The table below lists the band gap and effective hole mass of 7 crystals that contain magnesium, as calculated with PBEsol in VASP 6.6.1.

```
crystal              band gap (eV)  hole mass (mₑ)
CsMgCl3 (R-3m)               4.982           1.608
Mg3BeSe4 (P-43m)             2.604           0.514
Mg3Zn3Cd2S8 (Cmm2)           2.119           0.493
Cs2MgPbBr6 (P4/mmm)          1.827           0.185
Mg5Cd3Se8 (P222)             1.660           0.372
MgZn3Se4 (Pm)                1.446           0.307
Mg2Zn2Te3S (Pmm2)            1.062           0.477
```

On the whole, the effective hole mass is larger where the band gap is larger, though the tendency is not without exceptions. An exception is Cs2MgPbBr6: its band gap is larger than that of Mg2Zn2Te3S (1.827 eV against 1.062 eV), yet its effective hole mass is smaller (0.185 mₑ against 0.477 mₑ). Of all the crystals listed, CsMgCl3 has the largest effective hole mass (1.608 mₑ) and Cs2MgPbBr6 the smallest (0.185 mₑ).